## Films with (100) faces and their mean nearest-neighbour distance and surface energy

The table below lists mean nearest-neighbour distance and surface energy for 8 films with (100) faces. All values were calculated with PET-OMat-S in UPET.

```
crystal          crystal structure    film  mean nearest-neighbour distance (Å)  surface energy (J/m²)
HfCoNiSi2(100)               I-4m2   3.7 Å                                2.262                  2.062
CoNiSi4(100)                  Pmmn   3.8 Å                                2.299                  1.452
CrP(100)                      Pnma  10.7 Å                                2.323                  2.488
TaNi3(100)                    Pmmn   4.2 Å                                2.467                  2.250
Ga3In2As4P(100)              I-4m2   6.1 Å                                2.522                  0.557
W3Mo2(100)                    C2/m   6.5 Å                                2.600                  3.453
Al5Cd2(100)                 I4/mmm   7.4 Å                                2.825                  0.643
Hf4ZnAu(100)                  C2/m  17.0 Å                                2.903                  2.154
```

Knowing the mean nearest-neighbour distance of a crystal here tells you little about its surface energy. The surface energy of W3Mo2(100) is the highest here, 3.453 J/m². The surface energy of Ga3In2As4P(100) is the lowest, 0.557 J/m².